Crystals of space group C2/m that contain oxygen: band gap and formation energy

The table below holds 12 crystals of space group C2/m that contain oxygen. Its columns give the band gap and formation energy. The values come from calculations with LDA in GPAW. The column for mean atomic mass comes from the chemical formula alone.

| crystal | mean atomic mass (u) | band gap (eV) | formation energy (eV/atom) |
|---|---|---|---|
| Co3Pd2PtO6 | 56.7 | 0.000 | −1.125 |
| Ba4ZrSnO8 | 63.4 | 3.363 | −3.083 |
| Co3PdPt2O6 | 64.1 | 0.000 | −1.131 |
| Ba4TiSnO8 | 60.3 | 2.865 | −3.016 |
| MgSn2O4 | 46.5 | 0.673 | −2.013 |
| Sc2Ti2O7 | 27.1 | 3.674 | −3.616 |
| HfGe3O8 | 43.7 | 2.124 | −2.425 |
| Ba4HfSnO8 | 69.6 | 3.354 | −3.092 |
| CdSnO3 | 55.8 | 0.517 | −1.639 |
| Mg3Zn2O5 | 28.4 | 2.774 | −2.475 |
| HfSn3O8 | 55.2 | 2.101 | −2.469 |
| TaNbV2O8 | 42.0 | 0.000 | −2.873 |

Look at the band gap and the formation energy side by side. Where the band gap is larger, the formation energy is mostly lower. An exception appears with MgSn2O4 and TaNbV2O8. Of the two, MgSn2O4 has the larger band gap: 0.673 eV versus 0.000 eV. Its formation energy, however, is higher: −2.013 eV/atom versus −2.873 eV/atom.